Table of effective electron mass, effective hole mass and band gap for crystals of space group C2

Below are the effective electron mass, effective hole mass and band gap of 10 crystals of space group C2. All values were calculated with mBJ, using VASP 6.6.1. The structures used here are those relaxed with r2SCAN.

<table>
<tr><th>crystal</th><th>electron mass (mₑ)</th><th>hole mass (mₑ)</th><th>band gap (eV)</th></tr>
<tr><td>Cu5Au3O4</td><td>1.1</td><td>0.838</td><td>0.45</td></tr>
<tr><td>Nb2Pb3O8</td><td>1.5</td><td>1.323</td><td>3.88</td></tr>
<tr><td>LuYSi2O7</td><td>2.0</td><td>3.760</td><td>7.05</td></tr>
<tr><td>CaAgAuSiS4</td><td>0.4</td><td>0.528</td><td>1.70</td></tr>
<tr><td>SiSn3O8</td><td>0.4</td><td>2.671</td><td>2.94</td></tr>
<tr><td>Y3Sc3Ta2O14</td><td>1.4</td><td>2.224</td><td>4.70</td></tr>
<tr><td>Cu5Ag3O4</td><td>1.4</td><td>0.842</td><td>0.76</td></tr>
<tr><td>Y2TaNbO8</td><td>3.3</td><td>2.207</td><td>4.45</td></tr>
<tr><td>Mg3Zn3In4N8</td><td>0.1</td><td>0.516</td><td>0.94</td></tr>
<tr><td>Cu2B2SeS3</td><td>0.5</td><td>0.848</td><td>2.15</td></tr>
</table>

The band gap and the effective hole mass tend to rise together. Compare CaAgAuSiS4 with Cu5Ag3O4: the band gap is 1.70 eV and 0.76 eV, so CaAgAuSiS4 has the larger band gap. The effective hole mass of CaAgAuSiS4 (0.528 mₑ) is nevertheless smaller than that of Cu5Ag3O4 (0.842 mₑ). The largest band gap belongs to LuYSi2O7 (7.05 eV), the smallest band gap to Cu5Au3O4 (0.45 eV). For the 3 crystals that contain yttrium, the band gap averages 5.40 eV, compared with 1.83 eV for all others.